Calculated mean nearest-neighbour distance, band gap and energy above the bulk for sheets that contain selenium

For 10 sheets that contain selenium I calculated the mean nearest-neighbour distance, band gap and energy above the bulk with rev-vdW-DF2 in VASP 6.6.1. The results are in the table that follows.

\begin{tabular}{lrrrr}
\hline
crystal & form & mean nearest-neighbour distance (Å) & band gap (eV) & energy above the bulk (J/m²) \\
\hline
ZnSnTeSe & 2 layers & 2.7006 & 0.000 & 1.163 \\
HfPt3Te4Se4 & single layer & 2.6093 & 0.322 & 0.420 \\
WMoSe2S2 & 2 layers & 2.4546 & 0.859 & 0.414 \\
NbCrSe2S2 & 2 layers & 2.4286 & 0.000 & 0.413 \\
Cr2TeSe2 & 3 layers & 2.5825 & 0.000 & 0.405 \\
PdSeO3 & single layer & 1.8004 & 1.052 & 0.405 \\
ZrSe2 & 3 layers & 2.6964 & 0.283 & 0.352 \\
GaAsTeSe2 & single layer & 2.6406 & 0.000 & 0.346 \\
ZrSnSe4 & 2 layers & 2.7020 & 0.000 & 0.316 \\
Ga2InSe3 & single layer & 2.5231 & 1.568 & 0.254 \\
\hline
\end{tabular}

The energy above the bulk ranges from 0.254 J/m² for Ga2InSe3 to 1.163 J/m² for ZnSnTeSe. Mean nearest-neighbour distance and energy above the bulk do not appear to be related in any obvious way here.